Density and lattice parameter a for a set of crystals of the CsCl type that contain iridium

Below are 9 crystals of the CsCl type that contain iridium. Their density and lattice parameter a were calculated using SevenNet-0 as implemented in SevenNet. Note on the columns: the mean atomic mass is taken from the formula, not calculated.

```
crystal,density (g/cm³),a (Å),mean atomic mass (u)
AuIr,19.967,3.1868,194.6
HfIr,17.365,3.2850,185.4
LuIr,16.144,3.3551,183.6
GaIr,15.106,3.0650,131.0
IrSi,13.627,2.9943,110.2
AlIr,13.235,3.0185,109.6
TiIr,13.107,3.1216,120.0
ZrIr,12.899,3.3168,141.7
YIr,11.491,3.4377,140.6
```

Crystals with a larger lattice parameter a tend to have a higher mean atomic mass as well. The tendency does not hold for YIr against AuIr: the lattice parameter a is larger for YIr (3.4377 Å against 3.1868 Å), whereas its mean atomic mass is lower (140.6 u against 194.6 u). The largest lattice parameter a belongs to YIr (3.4377 Å), the smallest lattice parameter a to IrSi (2.9943 Å). The lattice parameter a along TiIr 3.1216 Å, ZrIr 3.3168 Å, HfIr 3.2850 Å, in which only one element changes down its group, follows no single direction.